Crystals of space group P3m1 that contain nitrogen: volume per atom, transverse speed of sound, elastic constant C11 and Poisson's ratio

So what's in the table: 19 crystals of space group P3m1 that contain nitrogen, with volume per atom, transverse speed of sound, elastic constant C11 and Poisson's ratio for each, worked out using PET-OMAD-S in UPET.

| crystal | volume per atom (Å³) | transverse speed of sound (km/s) | C11 (GPa) | Poisson's ratio |
|---|---|---|---|---|
| HfTiMoN3 | 10.2 | 2.771 | 329.6 | 0.364 |
| Ta2Nb2CN | 13.5 | 2.653 | 385.0 | 0.337 |
| Al3In3P2N4 | 16.0 | 3.020 | 167.2 | 0.335 |
| AlWN2 | 11.0 | 3.223 | 357.7 | 0.335 |
| ScAl2N3 | 11.7 | 4.723 | 300.8 | 0.311 |
| AlGa3In2N6 | 12.6 | 3.555 | 263.9 | 0.294 |
| Al2InN3 | 12.1 | 4.147 | 295.1 | 0.290 |
| WSiN2 | 10.4 | 3.769 | 494.4 | 0.286 |
| ZrHfTi2Nb2N6 | 10.5 | 4.059 | 437.2 | 0.282 |
| Ga2PN | 15.5 | 3.359 | 174.9 | 0.281 |
| AlGa4InN6 | 11.9 | 3.890 | 296.7 | 0.278 |
| HfTi2TaN4 | 10.1 | 3.723 | 486.2 | 0.266 |
| Zr3Hf2TiN6 | 11.2 | 3.880 | 425.3 | 0.262 |
| Zr2HfTaN4 | 11.3 | 3.636 | 460.1 | 0.258 |
| Ta3VC2N2 | 10.4 | 3.675 | 505.7 | 0.254 |
| Ta2NbCN2 | 10.9 | 3.753 | 510.5 | 0.250 |
| AlBPN | 11.4 | 5.799 | 333.2 | 0.247 |
| Hf2NbCN2 | 11.4 | 3.690 | 455.8 | 0.239 |
| AlB5N6 | 6.6 | 8.255 | 701.8 | 0.204 |

- Crystals with a higher elastic constant C11 mostly have a smaller volume per atom.
- Zr2HfTaN4 and HfTiMoN3 don't follow the trend. The elastic constant C11 of Zr2HfTaN4 is 460.1 GPa, that of HfTiMoN3 329.6 GPa, yet Zr2HfTaN4 has the larger volume per atom: 11.3 Å³ against 10.2 Å³.
- AlB5N6 has the highest elastic constant C11 here, 701.8 GPa. At the other end is Al3In3P2N4, with 167.2 GPa.
- The 3 crystals that contain phosphorus have a mean elastic constant C11 of 225.1 GPa, the rest 419.1 GPa.